### Calculated mean nearest-neighbour distance, density and formation energy for crystals that contain silicon

The table lists the mean nearest-neighbour distance, density and formation energy of 10 crystals that contain silicon, all calculated with LDA in CP2K 2026.2.

| crystal | mean nearest-neighbour distance (Å) | density (g/cm³) | formation energy (eV/atom) |
|---|---|---|---|
| Zr5SiSb3 (P6_3/mcm) | 2.789 | 7.9 | −0.91 |
| La5Si3 (I4/mcm) | 2.966 | 6.1 | −0.60 |
| CoNi3Si8 (C2/m) | 2.280 | 5.1 | −0.45 |
| Ni4Hg3Si3 (Pm) | 2.383 | 10.7 | −0.18 |
| Si9Sn (I-4) | 2.354 | 3.0 | 0.04 |
| Al8Si3C3 (Cm) | 2.117 | 2.6 | 0.18 |
| ZrSiGe2 (Pmm2) | 2.526 | 5.7 | 0.19 |
| SiC (Cmmm) | 1.612 | 2.4 | 0.36 |
| Si8Sn5C (R3m) | 2.365 | 4.4 | 0.40 |
| Si7Ge3C2 (Cm) | 2.107 | 3.6 | 0.52 |

On the whole, the mean nearest-neighbour distance is larger where the density is higher, although the rule is not strict. Not every pair fits, however. Compared with La5Si3, Ni4Hg3Si3 has the higher density, 10.7 g/cm³ against 6.1 g/cm³, and still its mean nearest-neighbour distance of 2.383 Å is smaller than the 2.966 Å of La5Si3.